For 9 point defects in crystals that contain silver, the distance to the site's neighbours, change in volume per atom and density of states near the Fermi level were obtained from PBE calculations carried out with Quantum ESPRESSO 7.5, and the results are collected in the following table.

```
crystal	crystal structure	defect	mean distance to neighbours (Å)	change in volume (%)	DOS within 0.4 eV of the Fermi level (states/eV per atom)
CsAgF3	I4/mcm	16.7% Cl	2.4137	14.58	0.17
Ni4CuAgSn2	R-3m	25% Mn	2.8726	3.91	0.63
Al2CuAg	R3m	25% Au	2.8224	2.40	0.32
Ag	hcp	4.17% In	2.9664	0.97	0.30
MgAg	P4/mmm	Au-doped, +1.5% biaxial strain in the (001) plane, cell of 32 atoms	3.0847	-0.23	0.32
CaAg	Cmcm	Ga-doped, cell of 24 atoms	3.1115	-0.30	0.59
HfGa2Ag	P4/mmm	25% Pt	2.8842	-0.98	0.41
Al4Ni2AgRu	R-3m	25% Si	2.7300	-1.62	0.36
Ag5Pb2O6	P-31m	25% Al	1.9941	-6.65	0.08
```

No clear relation between the distance to the site's neighbours and the change in volume per atom appears in this table. The change in volume per atom ranges from -6.65 % for Ag5Pb2O6 with 25% Al to 14.58 % for CsAgF3 with 16.7% Cl.